## Table of band gap, electronic permittivity and lattice parameter a for crystals of space group I-42m

Using the unnamed code, the band gap, electronic permittivity and lattice parameter a of 6 crystals of space group I-42m were calculated with r2SCAN+D3(BJ)-ATM. The results are tabulated below. The mean atomic mass is not a calculated result. It follows directly from the chemical formula.

```
crystal    band gap (eV)  mean atomic mass (u)  electronic relative permittivity  a (Å)
GeSn3S8              1.4                  57.1                              5.67  5.214
K3TaO8               4.0                  35.5                              2.63  6.785
SrCaTi2O6            2.6                  31.9                              5.64  5.417
AlGaCu2S4            1.4                  44.0                              6.58  5.231
Ge3SnS8              1.4                  49.4                              5.58  5.015
BaSrZr2O6            4.1                  50.3                              4.37  5.836
```

K3TaO8 shows the largest lattice parameter a of the table and Ge3SnS8 the smallest. Crystals with a larger lattice parameter a mostly have a larger band gap as well. One exception is given by K3TaO8 and BaSrZr2O6, with values of lattice parameter a of 6.785 Å and 5.836 Å and values of band gap of 4.0 eV and 4.1 eV. Here the crystal with the larger lattice parameter a, K3TaO8, has the smaller band gap. The mean lattice parameter a is 5.153 Å for the 3 crystals that contain sulfur and 6.013 Å for all others.

Whether all of these crystals can be made is not shown by calculations of this kind, and some exist only on paper.